For 15 crystals of space group Pmmm that contain sulfur, I calculated the formation energy, lattice parameter a and density with PET-OMat-S as implemented in UPET. The results are collected in the following table. Note on the mean atomic mass: it follows from the formula and does not depend on the calculations.

| crystal | mean atomic mass (u) | formation energy (eV/atom) | a (Å) | density (g/cm³) |
|---|---|---|---|---|
| NiS3 | 38.7 | 0.1860 | 3.47 | 4.4 |
| LiSbS2 | 48.2 | -0.4488 | 3.42 | 3.5 |
| MgSnS2 | 51.8 | -0.8629 | 3.83 | 4.0 |
| AgSbS2 | 73.4 | -0.0252 | 3.57 | 4.8 |
| CdSnS2 | 73.8 | -0.4541 | 3.99 | 5.3 |
| Ge4TeSe2S | 76.0 | -0.1472 | 4.02 | 5.4 |
| Ge8Te7S | 94.1 | -0.0741 | 4.20 | 6.0 |
| PbSnS2 | 97.5 | -0.4855 | 4.19 | 6.2 |
| Sn4TeSe2S | 99.1 | -0.3819 | 4.30 | 5.8 |
| Sn3PbTeSe2S | 110.1 | -0.4162 | 4.33 | 6.3 |
| Cd8Te7S | 114.0 | -0.2937 | 4.28 | 6.8 |
| Sn8Te7S | 117.2 | -0.2974 | 4.49 | 6.1 |
| Sn2Pb2TeSe2S | 121.2 | -0.4372 | 4.36 | 6.8 |
| Pb4TeSe2S | 143.3 | -0.5073 | 4.40 | 7.8 |
| Pb2TeS | 143.5 | -0.4477 | 4.41 | 7.6 |

I obtain the highest formation energy for NiS3, with 0.1860 eV/atom, and the lowest for MgSnS2, with -0.8629 eV/atom. The mean atomic masses show no clear dependence on the formation energies in this table.